# Calculated density, volume per atom and formation energy for crystals that contain tantalum

The following table gives the density, volume per atom and formation energy for 9 crystals that contain tantalum. These values come from PBEsol calculations carried out in the unnamed code.

```
crystal,density (g/cm³),volume per atom (Å³),formation energy (eV/atom)
TaRu2W (Heusler),15.59,15.1,0.09
HfTa (Cmmm),15.53,19.2,0.16
Ta8C5 (R-3m),14.95,12.9,-0.63
TaCr2 (P6_3/mmc),11.72,13.5,-0.11
Zr2HfTaFe8 (P3m1),10.24,13.4,-0.29
ZrTaSiC (R3m),8.82,14.7,-0.61
Ta3NbO10 (Cm),6.86,13.8,-2.83
Ti3TaSi3Ge (Pm),6.73,14.9,-0.51
TaSbO5 (P1),6.60,13.8,-2.07
```

A higher density is, in most cases, accompanied by a higher formation energy. Ta8C5 departs from this trend. Its density is higher than that of Zr2HfTaFe8 (14.95 g/cm³ against 10.24 g/cm³), yet its formation energy is lower (-0.63 eV/atom against -0.29 eV/atom). The formation energy spans from -2.83 eV/atom for Ta3NbO10 to 0.16 eV/atom for HfTa.